Here we have 9 silver interstitials. Their maximum shift of a host atom and defect formation energy were computed with PBEsol, using VASP 6.6.1.

| crystal | crystal structure | defect | max. shift of a host atom (Å) | defect formation energy (eV) |
|---|---|---|---|---|
| AgAsS2 | R-3 | Ag interstitial, cell of 25 atoms | 0.1 | 0.9 |
| LaAg2 | cubic Laves | Ag interstitial, cell of 25 atoms | 1.0 | 1.2 |
| AgBr | rock salt | Ag interstitial, cell of 33 atoms | 0.3 | 1.7 |
| NaAg2IBr2 | P3m1 | Ag interstitial, cell of 25 atoms | 2.4 | 1.7 |
| Li3Ag3BrCl5 | P3m1 | Ag interstitial, cell of 37 atoms | 0.7 | 1.9 |
| Li2AgCl3 | Immm | Ag interstitial, cell of 31 atoms | 0.7 | 3.1 |
| Ca3Ag3AsP2 | P-6 | Ag interstitial, cell of 28 atoms | 1.1 | 3.6 |
| Ag | hcp | Ag interstitial, cell of 37 atoms | 1.4 | 3.8 |
| InGaZnO4 | R3m | Ag interstitial, cell of 29 atoms | 0.2 | 4.6 |

The maximum shift of a host atom runs from 0.1 Å for the Ag interstitial in AgAsS2 up to 2.4 Å for the Ag interstitial in NaAg2IBr2. For these crystals, the maximum shift of a host atom does not follow the defect formation energy in any consistent way.

Defect energies here are for neutral defects, with atoms taken from or given to the pure elements.